# Results for crystals with the rock-salt structure: density of states near the Fermi level, lattice parameter a, Poisson's ratio and shear modulus

This table contains density of states near the Fermi level, lattice parameter a, Poisson's ratio and shear modulus of 11 crystals with the rock-salt structure. The values come from PBEsol calculations run in the unnamed plane-wave code.

```
crystal  DOS within 0.2 eV of the Fermi level (states/eV per atom)  a (Å)  Poisson's ratio  shear modulus (GPa)
LaBi                                                         0.155  6.557             0.27                28.28
YBi                                                          0.153  6.238             0.27                32.53
LaSe                                                         0.607  6.020             0.30                34.94
YSe                                                          0.494  5.691             0.33                34.54
ThS                                                          0.650  5.655             0.36                39.57
YP                                                           0.114  5.603             0.23                61.76
SiSn                                                         0.518  5.579             0.36                23.36
ScSe                                                         0.589  5.395             0.29                43.59
ScS                                                          0.504  5.146             0.28                58.56
HfC                                                          0.145  4.607             0.19               192.03
ScN                                                          0.029  4.466             0.19               167.16
```

Of all entries, HfC shows the highest shear modulus (192.03 GPa) and SiSn the lowest (23.36 GPa). A higher shear modulus mostly goes with a smaller lattice parameter a in this table. The tendency does not hold for LaSe compared with SiSn. With shear modulus values of 34.94 GPa and 23.36 GPa, their lattice parameters a are 6.020 Å and 5.579 Å, so the lattice parameter a of LaSe is larger. The series ScSe 43.59 GPa, YSe 34.54 GPa, LaSe 34.94 GPa shows no steady trend in shear modulus, although only one element changes down its group.